# Results for crystals that contain gold: mean nearest-neighbour distance and bulk modulus

I ran LDA calculations in GPAW for 12 crystals that contain gold, and the table gives their mean nearest-neighbour distance and bulk modulus. Mean atomic masses are taken from the formulas and are not calculated results.

| crystal | structure | mean nearest-neighbour distance (Å) | bulk modulus (GPa) | mean atomic mass (u) |
|---|---|---|---|---|
| Ba2AgAuBi2 | P-6m2 | 3.06 | 47.49 | 166.24 |
| CdAu3 | Cu3Au type | 2.89 | 165.25 | 175.83 |
| VAu3 | Cu3Au type | 2.85 | 179.45 | 160.46 |
| CuAu3 | Cu3Au type | 2.80 | 192.25 | 163.61 |
| NaAuSe | P6_3/mmc | 2.74 | 47.14 | 99.64 |
| Al2AuPd | Heusler | 2.67 | 168.01 | 89.34 |
| Li3Au | Fm-3m | 2.66 | 42.30 | 54.45 |
| Li2GaAu | F-43m | 2.64 | 78.83 | 70.14 |
| Au2HgSiTe4 | I-42m | 2.61 | 60.67 | 141.63 |
| AgAuHgSiTe4 | I-4 | 2.61 | 57.65 | 130.49 |
| Li2AuPd | Heusler | 2.56 | 93.41 | 79.32 |
| KAuCl4 | I4/mcm | 2.42 | 22.18 | 62.98 |

Crystals with a higher mean atomic mass mostly have a larger mean nearest-neighbour distance as well. Au2HgSiTe4 does not follow this: its mean atomic mass is higher than that of Al2AuPd (141.63 u against 89.34 u), yet its mean nearest-neighbour distance is smaller (2.61 Å against 2.67 Å). In this set, Ba2AgAuBi2 has the largest mean nearest-neighbour distance and KAuCl4 the smallest mean nearest-neighbour distance, with values of 3.06 Å and 2.42 Å.